Calculations with PBEsol in GPAW give the density of states near the Fermi level, volume per atom and formation energy listed below for 9 crystals that contain manganese.

\begin{tabular}{lrrr}
\hline
crystal & DOS within 0.2 eV of the Fermi level (states/eV per atom) & volume per atom (Å³) & formation energy (eV/atom) \\
\hline
VMnP2 (Pmn2\_1) & 0.74 & 12.124 & -0.77 \\
MnNi2Si (Heusler) & 0.69 & 11.149 & -0.37 \\
Mn2Co2SiGe (P-6m2) & 0.79 & 11.381 & -0.33 \\
Na4MnSN2 (P4/mmm) & 0.23 & 15.150 & -0.31 \\
MnFe2NiPt2 (P4/mmm) & 0.91 & 12.955 & -0.10 \\
MgMnSb2 (P4/nmm) & 0.55 & 21.417 & -0.02 \\
MnFe2Co (Cmmm) & 1.33 & 10.887 & 0.07 \\
MnFe (CsCl type) & 1.09 & 10.784 & 0.09 \\
LaMnAg2 (P4/mmm) & 0.72 & 20.310 & 0.12 \\
\hline
\end{tabular}

On the whole, a higher density of states near the Fermi level goes together with a smaller volume per atom in this table. The tendency does not hold for every pair. For MnFe2NiPt2, the density of states near the Fermi level is higher than for MnNi2Si (0.91 states/eV per atom and 0.69 states/eV per atom), but the volume per atom is larger (12.955 Å³ and 11.149 Å³).

The mean volume per atom is 11.542 Å³ for the 3 crystals that contain iron and 15.255 Å³ for the others. The volume per atom is largest for MgMnSb2, at 21.417 Å³, and smallest for MnFe, at 10.784 Å³.